# Calculated electron affinity, ionisation energy and band gap of films that contain indium

Below are 6 films that contain indium. For each, electron affinity, ionisation energy and band gap were calculated with r2SCAN+D3(BJ), using the unnamed plane-wave code. The crystal structures were relaxed beforehand with r2SCAN, a different method.

| crystal | crystal structure | film | electron affinity (eV) | ionisation energy (eV) | band gap (eV) |
|---|---|---|---|---|---|
| In3AsP2(11-20) | P3m1 | 4.3 Å | 3.5 | 5.513 | 2.02 |
| In5Sb2P3(100) | Imm2 | 8.6 Å | 3.8 | 5.159 | 1.37 |
| AlGaIn2Sb4(010) | Cm | 9.1 Å | 3.9 | 4.866 | 1.00 |
| Ga3InSb2As2(11-20) | P3m1 | 10.7 Å | 4.0 | 4.895 | 0.89 |
| In5P3N2(11-20) | R3m | 7.8 Å | 4.5 | 5.381 | 0.88 |
| GaIn5N6(10-10) | P31m | 15.6 Å | 4.8 | 5.343 | 0.54 |

GaIn5N6(10-10) has the largest electron affinity in the table, 4.8 eV. The smallest electron affinity belongs to In3AsP2(11-20), with 3.5 eV. Sorting by band gap gives the list sorted by electron affinity, read backwards.